For 15 crystals with the zinc-blende structure, the lattice parameter a and minimum direct gap were calculated with r2SCAN, using GPAW 26.7.0. The results are collected in the table that follows. No calculation was needed for the mean atomic mass, which is fixed by the composition of each crystal.

\begin{tabular}{lrrr}
\hline
crystal & a (Å) & mean atomic mass (u) & minimum direct gap (eV) \\
\hline
BeS & 4.8790 & 20.54 & 6.20 \\
ZrC & 5.0785 & 51.62 & 0.75 \\
BSb & 5.2356 & 66.28 & 2.97 \\
BeTe & 5.6541 & 68.31 & 4.04 \\
CuBr & 5.6688 & 71.72 & 0.87 \\
MgTe & 6.4668 & 75.95 & 3.12 \\
CaTe & 7.0848 & 83.84 & 3.52 \\
AgBr & 6.2619 & 93.89 & 1.51 \\
CuI & 6.0538 & 95.22 & 1.62 \\
YSb & 6.9247 & 105.33 & 1.75 \\
PbS & 6.5958 & 119.63 & 1.41 \\
TlCl & 7.1102 & 119.91 & 3.55 \\
InI & 7.8172 & 120.86 & 2.43 \\
TlBr & 7.4196 & 142.14 & 3.32 \\
TlI & 7.8795 & 165.64 & 3.10 \\
\hline
\end{tabular}

A larger lattice parameter a usually goes along with a higher mean atomic mass, although the pattern is not strict. The tendency does not hold everywhere. For MgTe, the lattice parameter a is 6.4668 Å, above the 6.0538 Å of CuI, but the mean atomic mass of MgTe, 75.95 u, is lower than that of CuI, 95.22 u.